**Computed effective electron mass, volume per atom, minimum direct gap and density for a set of crystals of three elements**

For each of 10 crystals of three elements, the effective electron mass, volume per atom, minimum direct gap and density were calculated using r2SCAN as implemented in VASP 6.6.1, and the results are collected in the following table.

| crystal | structure | electron mass (mₑ) | volume per atom (Å³) | minimum direct gap (eV) | density (g/cm³) |
|---|---|---|---|---|---|
| Pb2SeS | Pmn2_1 | 0.167 | 28.218 | 0.690 | 7.73 |
| Zn5TeSe4 | I-4m2 | 0.122 | 23.836 | 1.577 | 5.37 |
| Mg2TeS | P4/mmm | 0.276 | 22.151 | 1.821 | 3.90 |
| Sr3WO6 | R-3 | 1.361 | 16.115 | 3.651 | 5.59 |
| YSbO4 | I4_1/amd | 0.430 | 14.697 | 3.145 | 5.17 |
| SiGe3O8 | C2 | 0.493 | 14.520 | 4.476 | 3.56 |
| CaZrO3 | P4mm | 0.677 | 14.199 | 4.409 | 4.19 |
| Ca4Nb2O9 | P-3m1 | 0.869 | 14.115 | 3.574 | 3.84 |
| Li2SiN2 | I4/mmm | 0.381 | 13.716 | 2.068 | 1.69 |
| ZnSiN2 | R3m | 0.252 | 10.483 | 1.139 | 4.81 |

The minimum direct gap and the effective electron mass are positively correlated in this set, in that a larger minimum direct gap usually goes together with a larger effective electron mass. SiGe3O8 and Sr3WO6 depart from this trend: SiGe3O8 has the larger minimum direct gap (4.476 eV against 3.651 eV), yet its effective electron mass is smaller (0.493 mₑ against 1.361 mₑ).

Of the crystals listed, 5 contain oxygen. Their effective electron mass averages 0.766 mₑ, whereas the remaining crystals average 0.240 mₑ. The effective electron mass ranges from 0.122 mₑ for Zn5TeSe4 to 1.361 mₑ for Sr3WO6.